### Crystals that contain platinum: calculated density, formation energy and Fermi velocity

Using SIESTA 5.4.2 with vdW-DF-cx, I obtained density, formation energy and Fermi velocity for 11 crystals that contain platinum. These are listed in the table.

```
crystal	structure	density (g/cm³)	formation energy (eV/atom)	mean Fermi velocity (×10⁵ m/s)
Li2InPt	F-43m	8.3	-0.5112	8.73
PtO2	fluorite	12.0	-0.3684	4.94
PtGe	NiAs type	12.8	-0.3531	7.51
MnNiPdPt	Pmmm	12.9	-0.1867	3.17
NiPtMo2	Pmmm	13.2	-0.1540	3.49
InCuAgPt	Pmmm	12.5	-0.1497	7.95
PtGe	wurtzite	13.1	-0.1275	3.87
FeNiPdPt	Pmmm	13.1	-0.1170	3.13
Fe2NiPt	Pmmm	12.3	-0.1162	4.05
Co2NiPt	Pmmm	13.0	-0.0171	2.78
PtGe	zinc blende	10.2	0.0244	9.30
```

As a rule, the Fermi velocity is lower where the density is higher, though not in every case. NiPtMo2 and Co2NiPt are an exception. NiPtMo2 has the higher density (13.2 g/cm³ against 13.0 g/cm³). Yet its Fermi velocity is higher, at 3.49 ×10⁵ m/s against 2.78 ×10⁵ m/s. Among the entries, 5 crystals contain nickel. Their mean density comes to 12.9 g/cm³, while the remaining crystals give 11.5 g/cm³.